### Computed ionisation energy, electron affinity and minimum direct gap for films that contain oxygen

The table below lists the calculated ionisation energy, electron affinity and minimum direct gap of 13 films that contain oxygen. All values were obtained with PBE+D3(BJ) in Quantum ESPRESSO 7.5. All structures had previously been relaxed with PBE, a different method from the one used for the properties.

| crystal | crystal structure | film | ionisation energy (eV) | electron affinity (eV) | minimum direct gap (eV) |
|---|---|---|---|---|---|
| CsRbO(11-20) | – | 8 Å, Rb at the surface | 1.8 | 1.46 | 0.4 |
| LaClO(100) | P4/nmm | 10.3 Å | 5.6 | 1.57 | 4.2 |
| MgO(001) | rock salt | 17.0 Å | 5.2 | 1.59 | 3.7 |
| Al2O3(0001) | R-3c | 6.6 Å | 6.8 | 1.97 | 4.9 |
| Sr2CuO3(010) | Immm | 8.0 Å | 3.6 | 2.97 | 0.6 |
| Bi2SeO2(101) | I4/mmm | 11.2 Å | 4.6 | 3.22 | 1.5 |
| Zn3Se2O(10-10) | – | 10 Å, O at the surface | 5.5 | 4.56 | 0.9 |
| CdO(110) | zinc blende | 10.9 Å | 5.7 | 5.20 | 0.5 |
| ZnSnO3(100) | C2/m | 19.0 Å | 6.1 | 5.53 | 0.6 |
| SiGeO4(100) | P-42_1m | 6.5 Å | 8.4 | 5.54 | 2.9 |
| SnO2(001) | – | 8 Å, Sn at the surface | 6.4 | 5.96 | 0.5 |
| GeO2(100) | rutile | 9.0 Å | 8.4 | 6.41 | 2.0 |
| GeSnO4(010) | Pmn2_1 | 9.3 Å | 8.0 | 6.58 | 1.5 |

The mean ionisation energy is 8.3 eV among the 3 crystals that contain germanium and 5.1 eV among the rest. Crystals with a larger electron affinity tend to have a higher ionisation energy as well. An exception is Sr2CuO3(010): its electron affinity is larger than that of LaClO(100) (2.97 eV against 1.57 eV), yet its ionisation energy is lower (3.6 eV against 5.6 eV). Another case that runs against the trend involves Zn3Se2O(10-10) and Al2O3(0001). Although the electron affinity of Zn3Se2O(10-10) is larger (4.56 eV versus 1.97 eV), its ionisation energy (5.5 eV) is lower than that of Al2O3(0001) (6.8 eV).